Listed here are 13 films with (100) faces together with their minimum direct gap, electron affinity and ionisation energy, each obtained from a PBE+D3(BJ) calculation in GPAW. Structural relaxation was done separately, with PBEsol, prior to the calculations reported here.

```
crystal,crystal structure,film,minimum direct gap (eV),electron affinity (eV),ionisation energy (eV)
GeSnO4(100),P-42_1m,4.6 Å,2.6,5.7,8.213
GeO2(100),rutile,11.1 Å,1.9,6.2,8.143
SiGeO4(100),Cmmm,6.1 Å,3.1,4.9,8.056
SnO2(100),rutile,9.5 Å,1.5,6.4,7.839
GaInO3(100),C2/m,12.7 Å,1.8,5.0,6.761
Zn3Se2S(100),Cmc2_1,17.6 Å,2.0,3.8,5.801
Al2InAsP2(100),Imm2,6.0 Å,0.8,4.9,5.398
GaIn2P3(100),I-4m2,10.1 Å,1.2,4.2,5.148
In2Te5(100),I4/m,12.0 Å,1.0,4.2,5.083
In2CuAgS4(100),I-4,8.4 Å,0.8,4.2,4.936
Ga2InAs2P(100),I-4m2,4.0 Å,1.3,3.6,4.865
Sb2PClO(100),P4/nmm,3.9 Å,0.8,3.9,4.667
MgPbO2(100),P4/nmm,4.0 Å,1.9,2.8,4.601
```

Sorting the table by ionisation energy shows the electron affinity changing in the same direction in most cases, if not in all. Among the crystals that break the pattern are Zn3Se2S(100) and In2Te5(100), where a higher ionisation energy for Zn3Se2S(100) (5.801 eV against 5.083 eV) goes with a smaller electron affinity (3.8 eV against 4.2 eV).

A similar exception holds for GeSnO4(100) compared with SnO2(100): with 8.213 eV against 7.839 eV, GeSnO4(100) has the higher ionisation energy, but its electron affinity is smaller, at 5.7 eV as opposed to 6.4 eV for SnO2(100). No crystal here exceeds SnO2(100) in electron affinity, and none falls below MgPbO2(100), whose value of 2.8 eV compares with 6.4 eV for SnO2(100). Separating out the 3 crystals that contain germanium gives a mean electron affinity of 5.6 eV for that group and 4.3 eV for the remainder.